## Crystals with the hcp structure: volume per atom and density

Each row of the table belongs to one of 10 crystals with the hcp structure and gives volume per atom and density, calculated with PBE+D3(BJ) in VASP.

| crystal | volume per atom (Å³) | density (g/cm³) |
|---|---|---|
| Os | 14.0 | 22.5 |
| Au | 17.3 | 18.9 |
| Ta | 18.2 | 16.5 |
| Ru | 13.4 | 12.5 |
| Ag | 16.9 | 10.6 |
| Fe | 9.9 | 9.3 |
| Zr | 22.6 | 6.7 |
| Se | 21.3 | 6.2 |
| Sc | 23.5 | 3.2 |
| Na | 34.1 | 1.1 |

With 34.1 Å³, Na has the largest volume per atom in the table, while Fe has the smallest, 9.9 Å³. On the whole, the crystals with a larger volume per atom are those with a lower density, with some exceptions. Au runs against this: its volume per atom is larger than that of Fe (17.3 Å³ against 9.9 Å³), yet its density, 18.9 g/cm³, is higher than the 9.3 g/cm³ of Fe. Density equals mean atomic mass divided by volume per atom. Au has the larger volume per atom, but its atoms average 197 u against 56 u for Fe, which makes Au the denser of the two.